Volume per atom, density and formation energy across crystals of three elements

The table lists the volume per atom, density and formation energy of 16 crystals of three elements, calculated with PBE in Quantum ESPRESSO 7.5. The mean atomic mass column reflects the formula of each crystal, not a computed value.

```
crystal      structure  volume per atom (Å³)  density (g/cm³)  mean atomic mass (u)  formation energy (eV/atom)
ZrSiO4           P-6m2                23.706            2.140                  30.6                     -3.0159
Mg4CdO5             Cm                13.058            3.683                  29.0                     -2.2663
MgZnBr4           Cmmm                27.402            4.134                  68.2                     -1.1832
MgCdTe2         Pmn2_1                35.438            4.591                  98.0                     -0.6603
LiNiO2        I4_1/amd                 8.370            4.843                  24.4                     -1.2819
AlIn6Sb7            R3                35.469            5.244                 112.0                     -0.1293
LiSbTe2           R-3m                28.763            5.541                  96.0                     -0.4416
Na2PtAs2          Cmcm                22.965            5.653                  78.2                     -0.4275
SrCuSb    half-Heusler                26.219            5.762                  91.0                     -0.5456
InCu7O4           C2/m                14.646            5.892                  52.0                     -0.4096
V5CN4             I4/m                 8.782            6.102                  32.3                     -0.9111
Al3RhRu2         P-3m1                13.512            7.906                  64.3                     -0.8096
GePb3C2             Pm                23.527            8.449                 119.7                      1.1522
Nb2MoN3          P-62m                10.502            8.532                  54.0                     -0.8120
ZrRh3B2         P6/mmm                12.755            9.147                  70.3                     -0.6332
TiWN              P3m1                12.256           11.097                  81.9                     -0.7685
```

The mean atomic mass and the volume per atom mostly increase together across the table. TiWN and ZrSiO4 go the other way. TiWN has the higher mean atomic mass, 81.9 u against 30.6 u, and still its volume per atom is smaller, 12.256 Å³ against 23.706 Å³. The volume per atom ranges from 8.370 Å³ for LiNiO2 up to 35.469 Å³ for AlIn6Sb7. Averaged over the 3 crystals that contain antimony, the volume per atom is 30.150 Å³. The other crystals average 17.455 Å³.